## Films that contain aluminium compared by surface energy, band gap and work function

Here we compare surface energy, band gap and work function for 13 films that contain aluminium. The values come from calculations with r2SCAN, run in GPAW.

```
crystal           crystal structure    film  surface energy (J/m²)  band gap (eV)  work function (eV)
Sc2AlIn2N5(100)                C2/m   4.6 Å                   2.62           0.00                5.02
Al3CuPt(11-20)                 P3m1   4.2 Å                   1.37           0.00                4.75
TiAl2CoNi2(010)                Amm2   8.1 Å                   1.96           0.00                4.61
Al2Pt(110)             antifluorite  10.4 Å                   1.48           0.00                4.57
AlCuRu(110)            half-Heusler   6.0 Å                   1.62           0.00                4.52
Al2Ni(100)                     C2/m  12.8 Å                   1.14           0.00                4.49
AlIn2SbP2(11-20)              P-3m1   5.7 Å                   0.61           0.00                4.49
TaAlCu2(110)                 P4/mmm   8.1 Å                   1.94           0.00                4.41
TaAlSiC(11-20)                  R3m   7.6 Å                   1.80           0.00                4.11
Nb3Al8(100)                    C2/m   9.2 Å                   2.00           0.00                4.00
Hf2Al3(100)                    Fdd2   9.5 Å                   1.92           0.00                3.98
ZrAl3(100)                   I4/mmm   4.0 Å                   1.80           0.00                3.91
ZrAlNi(10-10)                 P-62m   5.9 Å                   2.29           0.00                3.61
```

Knowing the work function of a crystal here does not help predict its surface energy. The highest surface energy belongs to Sc2AlIn2N5(100) (2.62 J/m²). The lowest surface energy belongs to AlIn2SbP2(11-20) (0.61 J/m²). By work function, AlCuRu(110) and AlIn2SbP2(11-20) are almost equal (4.52 eV and 4.49 eV). By surface energy, they are not: 1.62 J/m² against 0.61 J/m².